The elastic constant C44, longitudinal speed of sound, Poisson's ratio and maximum zone-centre phonon frequency without LO shift of crystals that contain calcium

In this table you will find 12 crystals that contain calcium. I computed their elastic constant C44, longitudinal speed of sound, Poisson's ratio and maximum zone-centre phonon frequency without LO shift with PBEsol, running the unnamed code.

\begin{tabular}{lrrrrr}
\hline
crystal & structure & C44 (GPa) & longitudinal speed of sound (km/s) & Poisson's ratio & max. phonon at Γ, no LO shift (cm⁻¹) \\
\hline
Ba2CaTi3O9 & P-3m1 & 103 & 7.75 & 0.249 & 787.7 \\
CaRu4Sn6 & I-42m & 65 & 4.86 & 0.304 & 265.8 \\
CaPdBN & P4/nmm & 62 & 6.52 & 0.271 & 1347.5 \\
Ca6BiSbN2 & Fm-3m & 52 & 5.42 & 0.166 & 417.1 \\
CaRu2O6 & P-31m & 42 & 5.66 & 0.317 & 632.8 \\
SrCaTa2O6 & P4/mmm & 35 & 6.23 & 0.342 & 712.7 \\
CaCdSn2P4 & I-4 & 22 & 4.40 & 0.374 & 342.2 \\
Ba2Ca3As2O2 & I4/mmm & 22 & 4.45 & 0.248 & 378.3 \\
Ca2AuBrO2 & R-3m & 17 & 4.09 & 0.337 & 600.1 \\
Ca3GeAs & Pm-3m & 13 & 4.71 & 0.258 & 316.4 \\
CaNiCl3 & cubic perovskite & 8 & 4.81 & 0.385 & 310.3 \\
CaIn2Te4 & I-4 & 8 & 2.18 & 0.342 & 178.4 \\
\hline
\end{tabular}

Where the maximum zone-centre phonon frequency without LO shift is higher, the longitudinal speed of sound is mostly higher as well. Not every pair fits. For Ca2AuBrO2 and CaRu4Sn6 the maximum zone-centre phonon frequency without LO shift is 600.1 cm⁻¹ and 265.8 cm⁻¹, the longitudinal speed of sound 4.09 km/s and 4.86 km/s, so Ca2AuBrO2 has the lower longitudinal speed of sound in spite of its higher maximum zone-centre phonon frequency without LO shift. The maximum zone-centre phonon frequency without LO shift ranges from 178.4 cm⁻¹ for CaIn2Te4 up to 1347.5 cm⁻¹ for CaPdBN.